**Formation energy and minimum direct gap across crystals of space group Immm that contain selenium**

This page collects the calculated formation energy and minimum direct gap of 6 crystals of space group Immm that contain selenium, obtained with r2SCAN in the unnamed plane-wave code.

```
crystal     formation energy (eV/atom)  minimum direct gap (eV)
Y2Se3                            -2.20                     2.23
Al2Se3                           -0.83                     1.54
Mg2SnSe3                         -1.05                     1.23
NaLiCu2Se2                       -0.62                     1.22
Pb3Se2S                          -0.68                     0.66
SnPb2Se3                         -0.59                     0.19
```

In most cases, a crystal with a higher formation energy has a smaller minimum direct gap. Al2Se3 and Mg2SnSe3 are an exception. With -0.83 eV/atom against -1.05 eV/atom, Al2Se3 has the higher formation energy, yet its minimum direct gap of 1.54 eV is larger than the 1.23 eV of Mg2SnSe3. SnPb2Se3 tops the table in formation energy with -0.59 eV/atom, while Y2Se3 is at the bottom with -2.20 eV/atom.